The table lists 15 germanium vacancies together with their maximum shift of a host atom and outward shift of the neighbours, calculated with PBE in the unnamed code.

```
crystal     crystal structure                                                defect  max. shift of a host atom (Å)  mean outward shift of neighbours (Å)
CaGe2O5                   P-1            Ge vacancy (site 3 of 3), cell of 31 atoms                           0.58                                  0.17
Si5GeC4                   I-4                          Ge vacancy, cell of 39 atoms                           0.33                                 −0.25
Ti2SiGe                  P2/m                          Ge vacancy, cell of 23 atoms                           0.23                                 −0.04
SiGe6                    C2/m            Ge vacancy (site 2 of 6), cell of 41 atoms                           0.42                                 −0.35
LaCu2Ge2               I4/mmm                          Ge vacancy, cell of 24 atoms                           0.23                                 −0.17
Si5Ge2SnC4               P3m1            Ge vacancy (3-fold site), cell of 47 atoms                           0.50                                 −0.45
SiGe2Pb                  P3m1  Ge vacancy (next to 1 Pb and 3 Si), cell of 31 atoms                           2.12                                 −0.52
Si3Ge2SnN8                 Pm            Ge vacancy (site 2 of 2), cell of 27 atoms                           0.87                                  0.02
Ge3N4                  P6_3/m                          Ge vacancy, cell of 27 atoms                           0.36                                  0.02
SiGe7                   P-43m           Ge vacancy (next to 4 Ge), cell of 63 atoms                           0.31                                 −0.30
Ge7Sn                    Amm2            Ge vacancy (site 5 of 5), cell of 31 atoms                           0.32                                 −0.08
TlGeI3                   Cmcm                          Ge vacancy, cell of 29 atoms                           1.03                                  0.16
SiGe11                   P3m1           Ge vacancy (site 6 of 11), cell of 47 atoms                           0.58                                 −0.18
Ta5Ge3                 I4/mcm            Ge vacancy (9-fold site), cell of 31 atoms                           0.18                                 −0.10
Cd2GeSnO6                  R3                          Ge vacancy, cell of 39 atoms                           0.56                                  0.15
```

No systematic dependence of the maximum shift of a host atom on the outward shift of the neighbours can be discerned among the crystals listed. The maximum shift of a host atom ranges from 0.18 Å for the Ge vacancy in Ta5Ge3 to 2.12 Å for the Ge vacancy in SiGe2Pb.